Below are 12 point defects in crystals that contain gallium with their outward shift of the neighbours and maximum shift of a host atom, each calculated with PET-OMat-S using UPET.

\begin{tabular}{lrrrr}
\hline
crystal & crystal structure & defect & mean outward shift of neighbours (Å) & max. shift of a host atom (Å) \\
\hline
AlGa2As3 & I-4m2 & As vacancy (next to 4 Ga), +1\% biaxial strain in the (001) plane, cell of 29 atoms & -0.06 & 0.53 \\
GaAlN2 & P3m1 & Al vacancy, cell of 35 atoms & 0.22 & 0.23 \\
GaAl3N4 & P3m1 & Al vacancy (site 3 of 3), cell of 31 atoms & 0.21 & 0.22 \\
AlGa4P5 & Cm & P vacancy (site 4 of 5), cell of 29 atoms & -0.14 & 0.21 \\
Al5GaP6 & P3m1 & Al vacancy (site 3 of 5), cell of 35 atoms & -0.05 & 0.14 \\
Ga5In2As7 & Cm & As-on-Ga antisite (site 3 of 5), cell of 28 atoms & 0.11 & 0.14 \\
LiGaSe2 & R3m & Ga-on-Li antisite, cell of 28 atoms & -0.04 & 0.13 \\
Ga3AsP2 & Cm & Ga-on-As antisite (site 2 of 2), cell of 36 atoms & 0.00 & 0.09 \\
GaIn6Sb7 & R3m & In-on-Sb antisite (site 2 of 7), cell of 42 atoms & -0.01 & 0.08 \\
GaAlP2 & P-4m2 & Ga vacancy, cell of 31 atoms & -0.06 & 0.07 \\
Sc2AlGaO6 & R3 & Ga-on-Al antisite, cell of 40 atoms & 0.06 & 0.07 \\
AlGaTe2 & – & Al-on-Ga antisite, sheet, cell of 36 atoms & 0.02 & 0.04 \\
\hline
\end{tabular}

In this table there is no clear relation between the outward shift of the neighbours and the maximum shift of a host atom. Of all the crystals listed, the As vacancy in AlGa2As3 has the largest maximum shift of a host atom (0.53 Å) and the Al-on-Ga antisite in AlGaTe2 the smallest (0.04 Å). Crystals that contain arsenic, 3 in this table, average 0.25 Å in maximum shift of a host atom, while the others average 0.13 Å.